Using GPAW 26.7.0 at the HSE06@PBE level, we calculated the band gaps of 19 crystals that contain bismuth. The results are tabulated below. Before these calculations, all structures had been relaxed with PBE. The mean atomic mass is derived from the formula alone and is included for reference.

| crystal | mean atomic mass (u) | band gap (eV) |
|---|---|---|
| Bi3SbO7 (P-1) | 78.24 | 3.3 |
| BiSbO4 (Cmmm) | 65.79 | 1.8 |
| AgBiSe2 (P3m1) | 118.70 | 1.8 |
| BiSb2I2Br (P2_1) | 131.03 | 0.4 |
| BiF3 (Fm-3m) | 66.49 | 6.0 |
| NaHf2BiO6 (P4mm) | 68.49 | 4.3 |
| LiBiO3 (R-3c) | 52.78 | 1.5 |
| K2AgBi (Cmcm) | 98.76 | 1.2 |
| BiSbSe3 (Cc) | 113.53 | 1.2 |
| TaPb2BiO6 (Fm-3m) | 90.03 | 1.6 |
| LiBeBi (P6_3/mmc) | 74.98 | 1.3 |
| K4AgAuBiSb (Cm) | 99.00 | 1.6 |
| Cs3RbPd2Bi2As2 (Amm2) | 126.48 | 1.1 |
| K4AgAuBi2 (C2/m) | 109.90 | 1.3 |
| InTlBi2F8 (Cm) | 74.10 | 4.3 |
| NbBiO4 (Pnna) | 60.98 | 4.6 |
| Li2BiAsF12 (P-1) | 32.86 | 4.9 |
| Bi3AsO7 (P-1) | 73.99 | 3.2 |
| TlBiF4 (P-42_1m) | 81.56 | 4.8 |

- Of the crystals listed, BiF3 has the largest band gap (6.0 eV) and BiSb2I2Br the smallest (0.4 eV).
- Crystals with a higher mean atomic mass generally have a smaller band gap, although the trend is not without exceptions.
- The tendency does not hold for TlBiF4 and LiBiO3. The mean atomic mass is 81.56 u for TlBiF4 and 52.78 u for LiBiO3, while the band gap is 4.8 eV and 1.5 eV respectively, so the band gap of TlBiF4 is larger.
- LiBeBi and InTlBi2F8 have almost the same mean atomic mass (74.98 u and 74.10 u) but clearly different values of band gap (1.3 eV and 4.3 eV).